Electron affinity, ionisation energy and minimum direct gap of single layers

For 14 single layers, the electron affinity, ionisation energy and minimum direct gap were calculated with LDA, using Quantum ESPRESSO, and the results are collected in the following table. All structures were first relaxed with PBEsol, and the calculations were then performed on them.

| crystal | electron affinity (eV) | ionisation energy (eV) | minimum direct gap (eV) |
|---|---|---|---|
| SnTe | 3.673 | 4.2 | 0.533 |
| SnSe | 3.715 | 4.4 | 0.644 |
| HfS3 | 5.138 | 6.1 | 1.015 |
| ZrS3 | 5.159 | 6.1 | 1.036 |
| PbPTe3 | 4.290 | 5.3 | 1.105 |
| W2MoTe6 | 3.844 | 5.0 | 1.173 |
| PbS | 3.138 | 4.6 | 1.506 |
| WMoSe4 | 3.940 | 5.5 | 1.544 |
| W2MoSe6 | 3.839 | 5.4 | 1.605 |
| PbPSe3 | 4.384 | 5.8 | 1.678 |
| ZnPbCl6 | 6.434 | 8.1 | 1.689 |
| WMoO4 | 5.689 | 6.9 | 1.752 |
| W2MoS6 | 4.167 | 6.0 | 1.849 |
| ZnGeCl6 | 5.307 | 7.8 | 2.533 |

A tendency can be seen in the table: a higher ionisation energy mostly comes with a larger minimum direct gap. An exception is HfS3. Its ionisation energy of 6.1 eV exceeds the 5.4 eV of W2MoSe6, but its minimum direct gap, 1.015 eV, is smaller than that of W2MoSe6, 1.605 eV. Comparing ZrS3 with WMoSe4 yields one more exception: the ionisation energy is higher for ZrS3 (6.1 eV) than for WMoSe4 (5.5 eV), but the minimum direct gap of ZrS3 (1.036 eV) is smaller than that of WMoSe4 (1.544 eV).